The table below lists the Fermi velocity and density of states near the Fermi level of 9 crystals that contain carbon, as they were calculated with PBE in FLEUR. The mean atomic mass was derived from the formula of each crystal rather than from the calculations.

| crystal | mean Fermi velocity (×10⁵ m/s) | DOS within 0.2 eV of the Fermi level (states/eV per atom) | mean atomic mass (u) |
|---|---|---|---|
| TaVC2 (P4/mmm) | 5.15 | 0.5 | 64.0 |
| HfTiC2 (P4/mmm) | 5.29 | 0.1 | 62.6 |
| VWCO (P3m1) | 1.85 | 0.9 | 65.7 |
| NbVC (P3m1) | 2.25 | 0.6 | 52.0 |
| TiNbC2 (R-3m) | 6.08 | 0.3 | 41.2 |
| NbWCO (P3m1) | 1.98 | 0.9 | 76.2 |
| TaWC2 (R-3m) | 7.24 | 0.4 | 97.2 |
| Ta2CN (Imm2) | 3.45 | 0.5 | 97.0 |
| V2CO (P4/mmm) | 3.14 | 0.8 | 32.5 |

The Fermi velocity ranged from 1.85 ×10⁵ m/s for VWCO to 7.24 ×10⁵ m/s for TaWC2. The density of states near the Fermi level and the Fermi velocity largely ran against each other: a higher density of states near the Fermi level usually came with a lower Fermi velocity. One exception was TaWC2: its density of states near the Fermi level was higher than that of HfTiC2 (0.4 states/eV per atom against 0.1 states/eV per atom), yet its Fermi velocity, 7.24 ×10⁵ m/s, was higher than the 5.29 ×10⁵ m/s of HfTiC2. The 3 crystals that contain oxygen had a mean Fermi velocity of 2.32 ×10⁵ m/s, the others one of 4.91 ×10⁵ m/s.